**Density of states near the Fermi level and substitution energy computed for point defects in crystals that contain titanium**

We calculate the density of states near the Fermi level and substitution energy of 11 point defects in crystals that contain titanium with PBEsol in VASP, and the following table reports the results.

```
crystal      crystal structure                      defect  DOS within 0.4 eV of the Fermi level (states/eV per atom)  substitution energy (eV)
TiAl6W                    C2/m  Cd-doped, cell of 24 atoms                                                       0.30                       1.0
Ti3Ta3Al2C4              P-3m1  Nb-doped, cell of 48 atoms                                                       0.31                       0.1
Ti2CN                   P4/mmm   P-doped, cell of 32 atoms                                                       0.33                       1.8
Ti2Zn3Ge3                 C2/m  Ga-doped, cell of 24 atoms                                                       0.36                      -0.3
ZrTiN2                    R-3m  Pb-doped, cell of 28 atoms                                                       0.37                       8.0
ZrHfTi2N4                I-4m2   V-doped, cell of 32 atoms                                                       0.41                       1.7
TiVSi4                  P2_1/m  Cr-doped, cell of 24 atoms                                                       0.46                       0.8
Ti2N                  I4_1/amd   P-doped, cell of 30 atoms                                                       0.51                       3.8
TiAl3Cu                   P3m1  Zn-doped, cell of 30 atoms                                                       0.56                       0.4
ZrTiCoSi2                I-4m2  Nb-doped, cell of 25 atoms                                                       0.89                       1.5
Ti2TaNbRu4                R-3m   W-doped, cell of 32 atoms                                                       1.11                       1.1
```

The data reveal no systematic link between the density of states near the Fermi level and the substitution energy. For the density of states near the Fermi level, W-doped Ti2TaNbRu4 marks the upper end of the table at 1.11 states/eV per atom, and Cd-doped TiAl6W marks the lower end at 0.30 states/eV per atom.